**Volume per atom, formation energy, density and density of states near the Fermi level for a set of crystals of three elements**

This table covers 9 crystals of three elements. Its columns show the volume per atom, formation energy, density and density of states near the Fermi level. Each value is the result of a calculation with PBE, done in VASP 6.6.1.

| crystal | volume per atom (Å³) | formation energy (eV/atom) | density (g/cm³) | DOS within 0.2 eV of the Fermi level (states/eV per atom) |
|---|---|---|---|---|
| Mg2Ni2Sn (P4/mbm) | 16.936 | -0.198 | 5.6 | 0.60 |
| Fe3Ni5Pt2 (C2/m) | 12.301 | -0.070 | 11.5 | 1.13 |
| HfWS4 (I-4) | 26.482 | -0.557 | 5.1 | 1.03 |
| Nb4CN3 (Cmmm) | 10.955 | -0.929 | 8.1 | 0.41 |
| Al2CoNi2 (I4/mmm) | 11.640 | -0.513 | 6.6 | 0.52 |
| PdIrSi (P-62m) | 14.457 | -0.535 | 12.5 | 0.65 |
| MoSiC2 (P-4m2) | 11.868 | 0.386 | 5.2 | 0.70 |
| HfTiN2 (R3m) | 13.477 | -1.438 | 7.8 | 0.40 |
| AgPtIr3 (R3m) | 15.254 | 0.174 | 19.2 | 1.22 |

Crystals with a higher density of states near the Fermi level mostly have a higher formation energy as well. The rule is not strict, though. Not every crystal fits. HfWS4 has a higher density of states near the Fermi level than Mg2Ni2Sn, 1.03 states/eV per atom against 0.60 states/eV per atom. Yet its formation energy is lower, -0.557 eV/atom against -0.198 eV/atom. AgPtIr3 has the highest density of states near the Fermi level in the table, at 1.22 states/eV per atom. HfTiN2 has the lowest, at 0.40 states/eV per atom.